Using the unnamed code at the r2SCAN level, the density and mean nearest-neighbour distance were computed for 8 crystals of space group Cmmm that contain oxygen, and the table below reports them.

<table>
<tr><th>crystal</th><th>density (g/cm³)</th><th>mean nearest-neighbour distance (Å)</th></tr>
<tr><td>ZrHf2Pb3O9</td><td>9.44</td><td>2.19</td></tr>
<tr><td>NaTa2O5</td><td>7.94</td><td>2.08</td></tr>
<tr><td>Hf2Sn3O10</td><td>7.85</td><td>2.07</td></tr>
<tr><td>Zr2Sn3O10</td><td>6.22</td><td>2.07</td></tr>
<tr><td>GaMoO4</td><td>6.10</td><td>1.93</td></tr>
<tr><td>Ti2Sn3O10</td><td>5.93</td><td>1.99</td></tr>
<tr><td>SbPO4</td><td>5.59</td><td>1.79</td></tr>
<tr><td>LiTi3O4</td><td>4.90</td><td>2.03</td></tr>
</table>

Looking at the density column, ZrHf2Pb3O9 stands at the top with 9.44 g/cm³, whereas LiTi3O4, at 4.90 g/cm³, has the lowest density of the table. The two properties tend to move together: where the mean nearest-neighbour distance is larger, the density is usually higher too. A counterexample appears with LiTi3O4 and GaMoO4: with 2.03 Å against 1.93 Å, LiTi3O4 has the larger mean nearest-neighbour distance, and still its density is lower, at 4.90 g/cm³ compared with 6.10 g/cm³.